## Comparing crystals that contain yttrium by reflectance at 589 nm and volume per atom

This step of the workflow collects the reflectance at 589 nm and volume per atom of 12 crystals that contain yttrium, each calculated with r2SCAN using VASP. Whether each of these crystals can be made is not something these calculations show, and some exist only on paper.

```
crystal	reflectance at 589 nm (%)	volume per atom (Å³)
Y2TaNbO8 (P2)	14.3	12.261
YAlO3 (cubic perovskite)	12.4	9.966
YCuS2 (P-4m2)	27.0	23.154
LaYO3 (cubic perovskite)	16.8	15.832
Y3AlN (Pm-3m)	55.1	21.686
LaYAl2O6 (P4/mmm)	12.7	10.407
LuYN2 (P-3m1)	25.9	14.034
LaYAl2O6 (P-3m1)	10.4	12.600
YScC3N6 (Cm)	17.1	11.872
Lu5YAl2N2 (I4/mmm)	53.7	20.063
LuY2AlN (P4/mmm)	54.6	21.048
Lu2YAlN (P4/mmm)	54.0	20.398
```

The volume per atom mostly follows the reflectance at 589 nm, so that a higher reflectance at 589 nm tends to come with a larger volume per atom. One exception is LaYAl2O6 (P4/mmm) compared with LaYAl2O6 (P-3m1): its reflectance at 589 nm is higher, 12.7 % against 10.4 %, but its volume per atom of 10.407 Å³ is smaller than the 12.600 Å³ of LaYAl2O6 (P-3m1). Among the crystals, 6 contain nitrogen. Their mean reflectance at 589 nm is 43.4 %, compared with 15.6 % for the remaining ones. The highest reflectance at 589 nm in the table belongs to Y3AlN (55.1 %), and the lowest to LaYAl2O6 (P-3m1) (10.4 %).